**Crystals that contain tin: minimum optical phonon frequency, Debye temperature and volume per atom**

I calculated the minimum optical phonon frequency, Debye temperature and volume per atom of 9 crystals that contain tin with PBE in VASP, and the table below lists the results.

| crystal | structure | min. optical phonon at Γ (cm⁻¹) | elastic Debye temperature (K) | volume per atom (Å³) |
|---|---|---|---|---|
| GeSnSeS | P4/mmm | -163.5 | 285.80 | 24.14 |
| Pd3Sn | Cu3Au type | 103.8 | 298.02 | 16.47 |
| Ti2SnPbO6 | P4mm | 73.7 | 332.19 | 14.07 |
| Si3Ge2Sn | Imm2 | 65.0 | 388.50 | 24.01 |
| MgSnN2 | R3m | 122.5 | 453.66 | 14.47 |
| Sc3SnB | Pm-3m | 123.6 | 479.76 | 20.19 |
| Mg2SnO4 | Pbam | 93.4 | 588.50 | 11.50 |
| Mg4SnN4 | P-43m | 183.9 | 629.80 | 13.42 |
| Mg4SiSnO8 | C2/m | 145.2 | 645.84 | 10.92 |

The minimum optical phonon frequency runs from -163.5 cm⁻¹ for GeSnSeS up to 183.9 cm⁻¹ for Mg4SnN4. Crystals with a higher Debye temperature mostly have a higher minimum optical phonon frequency as well, though not in every case. One exception is Si3Ge2Sn: its Debye temperature is higher than that of Pd3Sn (388.50 K against 298.02 K), yet its minimum optical phonon frequency is lower (65.0 cm⁻¹ against 103.8 cm⁻¹). There is one more case of this kind. Although the Debye temperature of Mg2SnO4 (588.50 K) is higher than that of MgSnN2 (453.66 K), the minimum optical phonon frequency of Mg2SnO4 is lower, 93.4 cm⁻¹ compared with 122.5 cm⁻¹ for MgSnN2.

A note on the phonon frequencies: I list imaginary frequencies as negative numbers. Where one appears, the structure is not stable in this form.